### Calculated longitudinal speed of sound and Young's modulus of crystals that contain strontium

Calculations with PET-OMAD-S in UPET gave the longitudinal speed of sound and Young's modulus of 15 crystals that contain strontium, which are listed in the table.

```
crystal,longitudinal speed of sound (km/s),Young's modulus (GPa)
SrTiB4C4 (P4/m),8.751,249.2
SrSnO3 (cubic perovskite),6.600,229.3
SrZn2P2 (P-3m1),5.225,110.3
Sr6BiAsN2 (Fm-3m),4.344,95.3
SrZnCuGe2 (I-4m2),4.231,89.2
SrSi2 (CdI2 type),5.236,78.8
Sr2FeH6 (Fm-3m),4.775,77.4
Ba3SrS4 (Pm-3m),4.323,64.8
SrTe (rock salt),3.469,50.5
Sr2Hf2Pb2Bi (Cc),2.651,43.0
SrGa4 (Fmmm),3.495,42.1
SrBiAsS6 (P312),3.922,39.2
SrMgCuSb2 (P3m1),3.496,37.7
SrCa (P4/mmm),3.249,19.2
SrLi (CsCl type),3.219,18.9
```

Where the longitudinal speed of sound was higher, the Young's modulus was usually higher too. SrBiAsS6 and SrTe went against this tendency. SrBiAsS6 had the higher longitudinal speed of sound (3.922 km/s against 3.469 km/s), yet its Young's modulus (39.2 GPa) was lower than that of SrTe (50.5 GPa). SrMgCuSb2 and Sr2Hf2Pb2Bi did not follow the tendency either. Although SrMgCuSb2 had the higher longitudinal speed of sound, 3.496 km/s to 2.651 km/s, its Young's modulus of 37.7 GPa was lower than the 43.0 GPa found for Sr2Hf2Pb2Bi. SrTiB4C4 had the highest Young's modulus, at 249.2 GPa, and SrLi the lowest, at 18.9 GPa.